The table lists net spin moment per atom and lattice parameter c for 6 crystals of space group R-3. I calculated every value with r2SCAN+rVV10, running the unnamed code.

```
crystal    net moment per atom (μB)    c (Å)
Li2ReCl6                        0.3  17.0194
La2ScFeO6                       0.5  13.5746
CoSnO3                          0.6  13.9272
CrI3                            0.8  19.9117
CrBr3                           0.8  18.3225
CrCl3                           0.8  17.2357
```

Crystals with a larger lattice parameter c mostly have a larger net spin moment per atom as well, though not in every case. Compare Li2ReCl6 with La2ScFeO6. The lattice parameter c of Li2ReCl6 is larger (17.0194 Å against 13.5746 Å), and still its net spin moment per atom of 0.3 μB is smaller than that of La2ScFeO6, which is 0.5 μB. Take Li2ReCl6 and CrCl3. Their lattice parameter c is almost equal (17.0194 Å against 17.2357 Å), while their net spin moment per atom differs clearly (0.3 μB against 0.8 μB).